**Crystals of space group P3m1: maximum zone-centre phonon frequency without LO shift and formation energy**

Listed below are 8 crystals of space group P3m1 together with their maximum zone-centre phonon frequency without LO shift and formation energy. All values were calculated with SevenNet-0 using SevenNet.

```
crystal    max. phonon at Γ, no LO shift (cm⁻¹)  formation energy (eV/atom)
GdScO3                                   559.29                      -3.439
Y3Al2InN6                                695.25                      -1.060
TiVWN3                                   671.03                      -0.953
TiMoC                                    580.37                      -0.549
Cu5AuBr6                                 200.94                      -0.272
Ga2SbAs                                  197.84                      -0.221
Cu2SeS                                   426.91                      -0.169
In2SbAs                                  181.27                      -0.158
```

- When the crystals are compared by maximum zone-centre phonon frequency without LO shift, those with the higher values are mostly found to have a lower formation energy.
- An exception is found for TiVWN3 and GdScO3: the maximum zone-centre phonon frequency without LO shift of TiVWN3 is higher (671.03 cm⁻¹ against 559.29 cm⁻¹), yet its formation energy is higher (-0.953 eV/atom against -3.439 eV/atom).
- Of all crystals in the table, GdScO3 has the lowest formation energy (-3.439 eV/atom) and In2SbAs the highest (-0.158 eV/atom).